The lattice parameter a and elastic constant C44 of 10 crystals with the cubic Laves structure are tabulated below. I obtained them from calculations with PBE, carried out in the unnamed plane-wave code.

| crystal | a (Å) | C44 (GPa) |
|---|---|---|
| SrAl2 | 8.2892 | 39 |
| TaV2 | 7.1325 | 34 |
| NbZn2 | 7.1259 | 82 |
| HfZn2 | 7.3490 | 59 |
| ZrZn2 | 7.3952 | 55 |
| V2W | 6.9964 | 92 |
| TaZn2 | 7.1029 | 92 |
| V2Mo | 7.0086 | 75 |
| ZrV2 | 7.3522 | 7 |
| YAl2 | 7.8759 | 54 |

The data show an inverse link between lattice parameter a and elastic constant C44, although some crystals may not follow it. Not every crystal fits. Compared with TaV2, ZrZn2 has a larger lattice parameter a (7.3952 Å versus 7.1325 Å) but a higher elastic constant C44 (55 GPa versus 34 GPa). TaV2 and NbZn2 differ little in lattice parameter a (7.1325 Å versus 7.1259 Å) and clearly in elastic constant C44 (34 GPa versus 82 GPa).